# A table of band gaps for crystals with the wurtzite structure

For this exercise we took 16 crystals with the wurtzite structure and calculated their band gaps with LDA, using GPAW. The results are in the table. We did not relax the structures in this step. They had already been relaxed with PBE. Unlike the other columns, the mean atomic mass needed no calculation. We worked it out from the formula.

| crystal | mean atomic mass (u) | band gap (eV) |
|---|---|---|
| InN | 64 | 0.00 |
| WN | 99 | 0.00 |
| HgTe | 164 | 0.00 |
| InSb | 118 | 0.00 |
| WAs | 129 | 0.00 |
| GaSb | 96 | 0.00 |
| AlAs | 51 | 0.00 |
| CdTe | 120 | 0.36 |
| CuCl | 49 | 0.42 |
| ZnO | 41 | 0.65 |
| ZnS | 49 | 1.85 |
| AlP | 29 | 1.88 |
| SiC | 20 | 2.27 |
| MgO | 20 | 3.32 |
| AlN | 20 | 4.05 |
| BeO | 13 | 7.32 |

For the series AlN 4.05 eV, AlP 1.88 eV, AlAs 0.00 eV, we replaced one element by the next one down its group. The band gap went down at every step. When we sorted the crystals by mean atomic mass, the band gap mostly went the other way: where the mean atomic mass was higher, the band gap was usually smaller. Not all crystals followed this. Compared with InN, CdTe had a higher mean atomic mass, 120 u against 64 u, and still a larger band gap, 0.36 eV against 0.00 eV.